**Computed effective electron mass, volume per atom and band gap of crystals of space group R3m that contain sulfur**

We look at 15 crystals of space group R3m that contain sulfur in this table. The effective electron mass, volume per atom and band gap were calculated with PBEsol, using VASP 6.6.1.

```
crystal      electron mass (mₑ)  volume per atom (Å³)  band gap (eV)
Cs4SnTeS3                   0.5                40.061          1.814
NbAg3TeS3                   1.3                26.921          1.410
Cd3PbS4                     0.3                26.917          1.279
Cd2Pb3Te2S3                 0.2                26.053          0.472
ZnPbS2                      0.5                25.542          0.627
CdPb3Se2S2                  0.1                25.420          0.403
Mg3PbS4                     0.8                25.008          1.482
ZnCd3Se2S2                  0.1                24.992          0.527
ZnCd4Se2S3                  0.1                24.977          0.515
Zn2Cd5S7                    0.1                23.155          1.099
MnCdS2                      0.1                22.901          0.337
Zn4PbSeS4                   1.0                22.217          0.445
TaCu3SeS3                   1.2                20.517          1.773
Zn7Se2S5                    0.1                20.118          1.386
Sc2CS                       1.5                19.421          0.710
```

Sort the crystals by the volume per atom, and the band gap shows no clear pattern. Compare Mg3PbS4 with ZnCd4Se2S3. The volume per atom is almost equal (25.008 Å³ and 24.977 Å³). The band gap is not: 1.482 eV for Mg3PbS4, 0.515 eV for ZnCd4Se2S3.

With PBEsol, calculated band gaps tend to come out smaller than measured values.